Comparing minimum direct gap and effective hole mass in crystals of space group P-3m1

Each row is one of 15 crystals of space group P-3m1, with its minimum direct gap and effective hole mass as calculated with WC in FLEUR MaX-R8.1. Before any of these calculations, the crystal structures had been relaxed with PBEsol, which is another method.

| crystal | minimum direct gap (eV) | hole mass (mₑ) |
|---|---|---|
| Lu2GaInO6 | 1.11 | 0.6 |
| Mg3Te2S | 1.19 | 0.3 |
| BaCa2S3 | 2.43 | 0.5 |
| Ga2InBiO6 | 1.67 | 2.1 |
| ScIn2N3 | 1.18 | 0.4 |
| CaBe2As2 | 1.35 | 0.2 |
| Li5AgCl6 | 3.39 | 3.5 |
| CaMg2Sb2 | 1.39 | 0.2 |
| ScGa2InO6 | 2.30 | 2.1 |
| Sc2InN3 | 2.08 | 0.4 |
| Sc2GaInO6 | 2.12 | 0.7 |
| CaZn2As2 | 0.42 | 0.1 |
| CaMg2Bi2 | 0.52 | 0.1 |
| Al2GaInO6 | 2.75 | 1.5 |
| CaBe2P2 | 1.36 | 0.3 |

There's a trend here: go to a larger minimum direct gap and the effective hole mass tends to be larger too. Not every pair fits. With 1.39 eV, CaMg2Sb2 has a larger minimum direct gap than Lu2GaInO6 (1.11 eV), and still its effective hole mass of 0.2 mₑ is smaller than that of Lu2GaInO6, 0.6 mₑ. Split the table into the 6 crystals that contain calcium and the others, and the mean effective hole mass is 0.2 mₑ for the first group and 1.3 mₑ for the second. Whether all of these crystals can be made is not something these calculations show, and some are known only on paper.